The table below lists the minimum direct gap and formation energy of 12 crystals of space group I-42m. All values were calculated with PBEsol in VASP.

| crystal | minimum direct gap (eV) | formation energy (eV/atom) |
|---|---|---|
| ScAl2BiO6 | 2.6 | -2.69 |
| Al2GaInN4 | 1.9 | -0.88 |
| CaSc2ZrO6 | 2.7 | -3.26 |
| La2MoO6 | 3.6 | -2.96 |
| KNa2SbS4 | 1.9 | -0.82 |
| La2WO6 | 4.2 | -2.99 |
| La2CrO6 | 2.5 | -2.86 |
| ScZr2AgO6 | 2.0 | -2.81 |
| NaAg2SbTe4 | 0.2 | -0.12 |
| ZrHf2TiS8 | 0.7 | -1.31 |
| Al4Sb3As | 1.0 | -0.18 |
| ZrHf2SiO8 | 4.2 | -3.43 |

There is a tendency in the table: where the minimum direct gap is larger, the formation energy is usually lower. It is a tendency, not a strict law, so some crystals may not follow it. KNa2SbS4 does not follow this pattern. Its minimum direct gap of 1.9 eV is larger than the 0.7 eV of ZrHf2TiS8, yet its formation energy, -0.82 eV/atom, is higher than that of ZrHf2TiS8 (-1.31 eV/atom). On average, the minimum direct gap is 3.1 eV for the 7 crystals that contain oxygen and 1.1 eV for all the others. A simple series shows a clear trend. In La2CrO6 2.5 eV, La2MoO6 3.6 eV, La2WO6 4.2 eV, one element is replaced by the next one down its group, and each replacement raises the minimum direct gap.